### A comparison of maximum zone-centre phonon frequency without LO shift, Poisson's ratio and longitudinal speed of sound across crystals that contain osmium

For this report I calculated the maximum zone-centre phonon frequency without LO shift, Poisson's ratio and longitudinal speed of sound of 12 crystals that contain osmium, using PET-MAD-S 1.6 in UPET 0.3.1, and the results are gathered in the table below.

```
crystal,"max. phonon at Γ, no LO shift (cm⁻¹)",Poisson's ratio,longitudinal speed of sound (km/s)
Li3Os4Si3 (C2/m),567,0.2870,4.9
OsBiP (Pmn2_1),464,0.2292,4.7
OsSbP (Pmn2_1),431,0.1871,5.4
OsSe2 (Pnnm),318,0.2358,5.4
RuOsAs4 (P2/m),313,0.1885,5.7
YMgScOs (F-43m),293,0.3385,4.3
LuYMgOs (F-43m),274,0.3448,3.6
OsTeSe (Pmn2_1),255,0.2124,4.9
LaYMgOs (F-43m),252,0.3512,3.4
LuYZnOs (F-43m),180,0.3361,3.7
LuYCuOs (F-43m),176,0.3406,3.7
LaOs4Bi12 (Im-3),171,0.2801,3.4
```

The maximum zone-centre phonon frequency without LO shift ranges from 171 cm⁻¹ for LaOs4Bi12 up to 567 cm⁻¹ for Li3Os4Si3. The data suggest that the longitudinal speed of sound tends to increase with the maximum zone-centre phonon frequency without LO shift, even if not every crystal follows this. Li3Os4Si3 goes against this. Its maximum zone-centre phonon frequency without LO shift is higher than that of RuOsAs4 (567 cm⁻¹ against 313 cm⁻¹), yet its longitudinal speed of sound is lower (4.9 km/s against 5.7 km/s). OsTeSe and LaYMgOs have almost the same maximum zone-centre phonon frequency without LO shift (255 cm⁻¹ and 252 cm⁻¹), but their longitudinal speed of sound differs clearly, at 4.9 km/s and 3.4 km/s.

These results do not show whether all of the crystals can be made in practice, and some of them have only been proposed on paper.